For 13 single layers, band gap and electron affinity were calculated with HSE06 in Quantum ESPRESSO and are tabulated below. The calculations use structures previously relaxed with PBEsol.

| crystal | band gap (eV) | electron affinity (eV) |
|---|---|---|
| WMoO4 | 1.76 | 5.5 |
| NbRhS4 | 0.90 | 5.5 |
| BP | 1.34 | 4.1 |
| NaAlI4 | 2.61 | 3.8 |
| CdI2 | 3.51 | 3.6 |
| AlBP2 | 2.27 | 3.4 |
| AlP | 3.20 | 2.6 |
| MgI2 | 4.88 | 2.4 |
| CaMg2I6 | 4.61 | 2.4 |
| AlN | 4.00 | 2.1 |
| Al3BN4 | 4.03 | 2.0 |
| AlBN2 | 4.53 | 1.6 |
| AlB2N3 | 4.80 | 1.3 |

Extremes of band gap: MgI2 at 4.88 eV and NbRhS4 at 0.90 eV. Crystals with a larger band gap mostly have a smaller electron affinity. Counter to this, the electron affinity of MgI2 (2.4 eV) is larger than that of AlBN2 (1.6 eV), although MgI2 has the larger band gap (4.88 eV against 4.53 eV). A mean band gap of 4.34 eV holds for the 4 crystals that contain nitrogen, compared with 2.79 eV for the others.